Computed electron affinity, band gap and surface energy of films that contain oxygen

This data set lists the electron affinity, band gap and surface energy of 11 films that contain oxygen, all calculated with PBEsol in GPAW.

<table>
<tr><th>crystal</th><th>crystal structure</th><th>film</th><th>electron affinity (eV)</th><th>band gap (eV)</th><th>surface energy (J/m²)</th></tr>
<tr><td>CaMoO4(001)</td><td>I4_1/a</td><td>11.3 Å</td><td>4.1</td><td>3.32</td><td>0.476</td></tr>
<tr><td>CaMgO2(10-10)</td><td>R-3m</td><td>3.7 Å</td><td>1.9</td><td>2.47</td><td>1.475</td></tr>
<tr><td>ZrGeO4(100)</td><td>I-4m2</td><td>3.8 Å</td><td>4.5</td><td>3.27</td><td>0.799</td></tr>
<tr><td>Mg2Pt3O8(0001)</td><td>R-3m</td><td>14.5 Å</td><td>5.4</td><td>1.31</td><td>0.702</td></tr>
<tr><td>NbNO(010)</td><td>P2_1/c</td><td>10.0 Å</td><td>2.3</td><td>0.84</td><td>2.926</td></tr>
<tr><td>SnSiO4(010)</td><td>P2_1/c</td><td>9.1 Å</td><td>5.8</td><td>1.98</td><td>1.148</td></tr>
<tr><td>ZrHfO4(010)</td><td>P2_1/m</td><td>6.9 Å</td><td>2.6</td><td>4.27</td><td>1.426</td></tr>
<tr><td>TeO2(001)</td><td>P4_12_12</td><td>7.4 Å</td><td>2.9</td><td>3.35</td><td>0.138</td></tr>
<tr><td>SiO2(001)</td><td>P4_12_12</td><td>10.6 Å</td><td>4.3</td><td>3.78</td><td>2.024</td></tr>
<tr><td>SiGeO4(010)</td><td>Pc</td><td>5.1 Å</td><td>4.0</td><td>4.24</td><td>0.667</td></tr>
<tr><td>HfO2(001)</td><td>I4_1/amd</td><td>7.8 Å</td><td>2.3</td><td>3.67</td><td>1.360</td></tr>
</table>

Comparing the electron affinity with the band gap across the table, no clear pattern appears.